Calculated Young's modulus and mean nearest-neighbour distance of crystals that contain sodium

This table collects 9 crystals that contain sodium together with their Young's modulus and mean nearest-neighbour distance. The values come from calculations with r2SCAN+D3(BJ), run in the unnamed code.

| crystal | Young's modulus (GPa) | mean nearest-neighbour distance (Å) |
|---|---|---|
| Na6CdI8 (Fm-3m) | 24.87 | 3.11 |
| Na6CdBr8 (Fm-3m) | 31.78 | 2.87 |
| Na7LiSe4 (P-43m) | 41.73 | 2.85 |
| KNa2Cl3 (Immm) | 35.88 | 2.80 |
| Na3Li5Se4 (P-43m) | 40.73 | 2.68 |
| NaScZn4N4 (P2/m) | 218.97 | 2.06 |
| NaTaO3 (R-3) | 120.67 | 2.00 |
| Na2TaNbO6 (R3) | 118.97 | 1.99 |
| NaNbO3 (R-3) | 116.91 | 1.98 |

Of all the crystals in the table, NaScZn4N4 has the highest Young's modulus, 218.97 GPa, and Na6CdI8 has the lowest, 24.87 GPa. The mean nearest-neighbour distance and the Young's modulus tend to move in opposite directions: where the mean nearest-neighbour distance is larger, the Young's modulus is mostly lower. The trend is not followed by NaScZn4N4 and NaNbO3. The mean nearest-neighbour distance of NaScZn4N4 is larger (2.06 Å, against 1.98 Å for NaNbO3), while the Young's modulus of NaScZn4N4, at 218.97 GPa, is higher than the 116.91 GPa of NaNbO3.